Calculated maximum atomic spin moment and gap between filled and empty levels of point defects in crystals that contain oxygen

We ran DD-RSH-CAM calculations in the unnamed plane-wave code for 8 point defects in crystals that contain oxygen and report their maximum atomic spin moment and gap between filled and empty levels in the following table. Before these calculations, the structures had been relaxed with HSE06.

| crystal | crystal structure | defect | max. spin moment of an atom (μB) | gap between filled and empty levels (eV) |
|---|---|---|---|---|
| In2Si2O7 | C2/m | B-doped, cell of 44 atoms | 0.7 | 5.54 |
| ZrO2 | P2_1/c | Au-doped, cell of 24 atoms | 0.5 | 3.41 |
| LaCO | C2/m | P-doped, cell of 24 atoms | 0.2 | 1.80 |
| Mg2V2O7 | C2/m | O vacancy (4-fold site), cell of 32 atoms | 0.8 | 5.14 |
| BeO | P4_2/mnm | Au-doped, cell of 64 atoms | 0.5 | 4.62 |
| Ba2SnO4 | I4/mmm | Bi-doped, cell of 35 atoms | 0.3 | 2.17 |
| PbTiO3 | P2_1/m | Bi-doped, cell of 30 atoms | 0.2 | 1.91 |
| SnO2 | Pbcn | 25% Mn | 3.0 | 4.57 |

In most cases, the crystal with the larger gap between filled and empty levels also has the larger maximum atomic spin moment. An example that does not fit is B-doped In2Si2O7, whose gap between filled and empty levels (5.54 eV) is larger than that of SnO2 with 25% Mn (4.57 eV), although its maximum atomic spin moment (0.7 μB) is smaller than that of SnO2 with 25% Mn (3.0 μB).